Using r2SCAN in the unnamed plane-wave code, we computed the Drude plasma energy, basal-plane product of resistivity and mean free path, volume per atom and density of 13 crystals of two elements. The table summarizes what came out.

| crystal | structure | Drude plasma energy (eV) | basal-plane product of resistivity and mean free path (×10⁻¹⁶ Ω m²) | volume per atom (Å³) | density (g/cm³) |
|---|---|---|---|---|---|
| Cu2Ag | P4/nmm | 8.176 | 8.7 | 14.024 | 9.27 |
| TaW | P4/nmm | 7.450 | 7.0 | 16.838 | 17.99 |
| AlRu | WC type | 7.377 | 12.0 | 13.822 | 7.69 |
| CdPt | P4/mmm | 7.255 | 12.7 | 17.013 | 15.01 |
| TaV | P4/mmm | 6.659 | 4.2 | 15.776 | 12.20 |
| Ga3Ni2 | P-3m1 | 5.553 | 11.6 | 13.581 | 7.99 |
| TiAl2 | I4/mmm | 4.953 | 11.5 | 15.988 | 3.53 |
| CoRu2 | P-62m | 4.635 | 10.6 | 12.433 | 11.62 |
| HfS | NiAs type | 3.888 | 19.9 | 16.954 | 10.31 |
| CuO | P4_2/mmc | 3.669 | 16.2 | 10.734 | 6.15 |
| ScHf5 | P-62m | 3.407 | 18.3 | 22.538 | 11.51 |
| Zr2C | CdI2 type | 3.398 | 14.4 | 17.455 | 6.17 |
| Y3N2 | R-3m | 2.799 | 16.3 | 18.519 | 5.29 |

- The Drude plasma energy spans a range from 2.799 eV for Y3N2 up to 8.176 eV for Cu2Ag.
- The table shows an inverse tendency between basal-plane product of resistivity and mean free path and Drude plasma energy. A larger basal-plane product of resistivity and mean free path mostly comes with a lower Drude plasma energy.
- When CdPt and CoRu2 are compared, the tendency is reversed: CdPt has the larger basal-plane product of resistivity and mean free path, 12.7 ×10⁻¹⁶ Ω m² against 10.6 ×10⁻¹⁶ Ω m², yet its Drude plasma energy is higher, 7.255 eV against 4.635 eV.